The table lists the maximum gap near the Fermi level and distance to the site's neighbours of 11 point defects in crystals that contain tellurium, calculated with PBEsol in VASP.

| crystal | crystal structure | defect | max. gap near the Fermi level (eV) | mean distance to neighbours (Å) |
|---|---|---|---|---|
| MgTe | wurtzite | 5.56% Li | 2.413 | 2.73 |
| MgZn2Te3 | P3m1 | As-doped, cell of 24 atoms | 1.252 | 2.42 |
| Sb4Te4SeS | – | Zn-doped, sheet, cell of 20 atoms | 0.699 | 2.96 |
| CdTe | wurtzite | 5.56% Al | 0.682 | 2.68 |
| Pb2TeSe | R-3m | Ag-doped, cell of 28 atoms | 0.603 | 2.95 |
| Cd4TeSeS2 | I-42m | P-doped, cell of 32 atoms | 0.583 | 2.49 |
| ScTeI | – | 25% Sb, sheet | 0.488 | 2.87 |
| Ca4Te3Se | Pm-3m | 25% Bi | 0.443 | 3.13 |
| MgHgTe2 | R3m | Na-doped, cell of 28 atoms | 0.288 | 2.95 |
| Cd2TeSe | P-4m2 | As-doped, −2.4% biaxial strain in the (001) plane, cell of 32 atoms | 0.282 | 2.57 |
| Zn2CdTeS2 | P3m1 | P-doped, cell of 36 atoms | 0.220 | 2.41 |

Maximum gap near the Fermi level: maximum 2.413 eV (MgTe with 5.56% Li), minimum 0.220 eV (P-doped Zn2CdTeS2). No clear link between distance to the site's neighbours and maximum gap near the Fermi level is visible here.

For the 3 crystals that contain magnesium, the maximum gap near the Fermi level averages 1.318 eV. For the remaining crystals it averages 0.500 eV. The distance to the site's neighbours of As-doped MgZn2Te3, 2.42 Å, is close to that of P-doped Zn2CdTeS2, 2.41 Å. Their maximum gaps near the Fermi level, 1.252 eV and 0.220 eV, are not.